### The maximum atomic spin moment and mean nearest-neighbour distance of crystals of four elements

For 10 crystals of four elements, the maximum atomic spin moment and mean nearest-neighbour distance were calculated with PBE+D3(BJ) using VASP 6.6.1, and the results are collected in the following table.

```
crystal            max. spin moment of an atom (μB)  mean nearest-neighbour distance (Å)
Ti2IBr2Cl3 (Pm)                                 0.1                               2.4850
VReTeSe3 (P3m1)                                 0.6                               2.5277
V2Mo2SeS7 (Pm)                                  0.7                               2.3789
VSbAs2Br2 (P-6m2)                               0.8                               2.7423
VW2MoSe8 (P-6m2)                                0.8                               2.5195
ZrVSe2S2 (P-3m1)                                1.2                               2.5287
Zr3VSe6S2 (Pm)                                  1.2                               2.5537
Hf3V2Se8S2 (P3m1)                               1.3                               2.5632
Zr2VSnSe8 (P-3m1)                               1.4                               2.6495
ZrHfVTe6 (Cm)                                   1.5                               2.7973
```

In this set, ZrHfVTe6 stands at the top in maximum atomic spin moment, with 1.5 μB, and Ti2IBr2Cl3 at the bottom, with 0.1 μB. In general, the mean nearest-neighbour distance is larger where the maximum atomic spin moment is larger, with some exceptions. A case that does not fit is that of ZrVSe2S2 and VSbAs2Br2. The maximum atomic spin moment is 1.2 μB for ZrVSe2S2 and 0.8 μB for VSbAs2Br2, and the mean nearest-neighbour distance is 2.5287 Å and 2.7423 Å, so the crystal with the larger maximum atomic spin moment here has the smaller mean nearest-neighbour distance. The mean maximum atomic spin moment is 1.3 μB among the 4 crystals that contain zirconium and 0.7 μB among those that do not.